The table holds calculated band gap, mean nearest-neighbour distance and ionisation energy. It covers 9 films that contain gallium. The method is LDA, and the program is SIESTA 5.4.2.

```
crystal,crystal structure,film,band gap (eV),mean nearest-neighbour distance (Å),ionisation energy (eV)
AlGa2As3(11-20),–,"8 Å, As at the surface",1.1,2.434,5.2
Ga3AsP2(010),Imm2,17.5 Å,0.8,2.356,5.2
GaAs(110),zinc blende,8.0 Å,1.0,2.433,5.1
AlGaAsN(11-20),P3m1,3.5 Å,2.1,1.951,5.5
GaSb(110),zinc blende,4.3 Å,1.0,2.597,4.9
Ga3As2P(11-20),P3m1,7.9 Å,1.0,2.379,5.2
Ga2O3(100),C2/m,11.9 Å,2.3,1.857,7.4
LiGaO2(100),Pna2_1,8.1 Å,2.0,1.801,6.0
Al2Ga2In2Sb3As3(100),–,"8 Å, Sb at the surface",0.4,2.511,4.5
```

The mean nearest-neighbour distance ranges from 1.801 Å for LiGaO2(100) to 2.597 Å for GaSb(110). Where the mean nearest-neighbour distance is larger, the ionisation energy is usually lower. AlGa2As3(11-20) and GaAs(110) run against this tendency. The mean nearest-neighbour distance of AlGa2As3(11-20) is larger, at 2.434 Å against 2.433 Å. Yet its ionisation energy is higher, at 5.2 eV against 5.1 eV.